The table below lists volume per atom and minimum optical phonon frequency for 9 crystals that contain mercury, calculated with r2SCAN in the unnamed code.

```
crystal     structure  volume per atom (Å³)  min. optical phonon at Γ (cm⁻¹)
CdHg2S3          Imm2                 25.82                               23
ZnHg4S5         I-4m2                 24.60                               14
Hg5Te2Se2S        R3m                 31.15                               14
Cd3HgO4         Pm-3m                 13.38                               78
Zn2Hg2SeS3       P3m1                 23.38                               21
Mg2ZnHgO4        P4mm                 11.25                               48
Hg4Te2SeS        P3m1                 31.57                               14
MgCdHg3S5        Imm2                 25.18                               21
Cd3Hg2Te5         R3m                 35.35                               18
```

On the whole, the volume per atom falls as the minimum optical phonon frequency rises: where the minimum optical phonon frequency is higher, the volume per atom is mostly smaller. CdHg2S3 and ZnHg4S5 go against this tendency. CdHg2S3 has the higher minimum optical phonon frequency (23 cm⁻¹ against 14 cm⁻¹), yet its volume per atom is larger (25.82 Å³ against 24.60 Å³). For the 3 entries that contain tellurium, the mean volume per atom is 32.69 Å³. The remaining entries give 20.60 Å³.